Memo on change in volume per atom, distance to the site's neighbours and substitution energy of bromine-doped crystals that contain tellurium

Below are the change in volume per atom, distance to the site's neighbours and substitution energy for 6 bromine-doped crystals that contain tellurium. All values come from PBE calculations that I ran in Quantum ESPRESSO.

| crystal | crystal structure | defect | change in volume (%) | mean distance to neighbours (Å) | substitution energy (eV) |
|---|---|---|---|---|---|
| Rb2TeS | P3 | Br-doped, cell of 36 atoms | −1.1 | 3.40 | −1.3 |
| Mg2TeSe | P-4m2 | Br-doped, cell of 32 atoms | −0.3 | 2.82 | 0.6 |
| ZrGeTe | P4/nmm | Br-doped, cell of 24 atoms | −0.2 | 3.28 | 0.0 |
| Zn4TeS3 | P-43m | Br-doped, cell of 32 atoms | 0.2 | 2.71 | 0.4 |
| BaCd2TeC | P3m1 | Br-doped, cell of 30 atoms | 0.4 | 3.40 | −0.3 |
| MgCdTe2 | P3m1 | Br-doped, cell of 36 atoms | 1.0 | 3.07 | 0.5 |

The substitution energy ranges from −1.3 eV for Br-doped Rb2TeS to 0.6 eV for Br-doped Mg2TeSe. Sorting the table by substitution energy puts most crystals in roughly the reverse order by distance to the site's neighbours, so a higher substitution energy usually means a smaller distance to the site's neighbours. An example against the trend: Br-doped Mg2TeSe has a higher substitution energy than Br-doped Zn4TeS3, 0.6 eV compared with 0.4 eV, and still a larger distance to the site's neighbours, 2.82 Å compared with 2.71 Å. Defect energies are given for neutral defects, with atoms exchanged with the pure elements.